Screening results: mean nearest-neighbour distance and effective hole mass for crystals that contain aluminium

Here are 10 crystals that contain aluminium with their mean nearest-neighbour distance and effective hole mass. Every value was computed with r2SCAN, and the runs were done in VASP 6.6.1.

| crystal | structure | mean nearest-neighbour distance (Å) | hole mass (mₑ) |
|---|---|---|---|
| AlInAs2 | R3m | 2.500 | 0.17 |
| Al2In2SbAsP2 | Pm | 2.484 | 0.19 |
| AlGaIn4P6 | Cm | 2.468 | 0.22 |
| AlGaAsP | Cm | 2.388 | 0.25 |
| Al8As5P3 | P2 | 2.405 | 0.31 |
| Al3GaPN3 | P1 | 1.960 | 0.38 |
| AlGaAg2Se4 | I-4 | 2.465 | 0.38 |
| AlGaB2N4 | Pm | 1.646 | 0.79 |
| MgHfAl2O6 | R32 | 1.901 | 0.84 |
| Na3Al2AgB2S8 | C2 | 2.171 | 1.18 |

At the top of the range, the effective hole mass of Na3Al2AgB2S8 is largest, at 1.18 mₑ. At the bottom sits AlInAs2, with 0.17 mₑ. On the whole, the effective hole mass and the mean nearest-neighbour distance run against each other: where the effective hole mass is larger, the mean nearest-neighbour distance tends to be smaller. Not every crystal fits, though. AlGaAg2Se4 has an effective hole mass of 0.38 mₑ against 0.25 mₑ for AlGaAsP, but its mean nearest-neighbour distance, at 2.465 Å, is larger than the 2.388 Å of AlGaAsP. We also see an exception in Na3Al2AgB2S8 compared with AlGaB2N4. At 1.18 mₑ, Na3Al2AgB2S8 has a larger effective hole mass than AlGaB2N4 (0.79 mₑ), but a larger mean nearest-neighbour distance (2.171 Å against 1.646 Å). The 5 crystals that contain phosphorus have a mean effective hole mass of 0.27 mₑ, compared with 0.67 mₑ for the rest.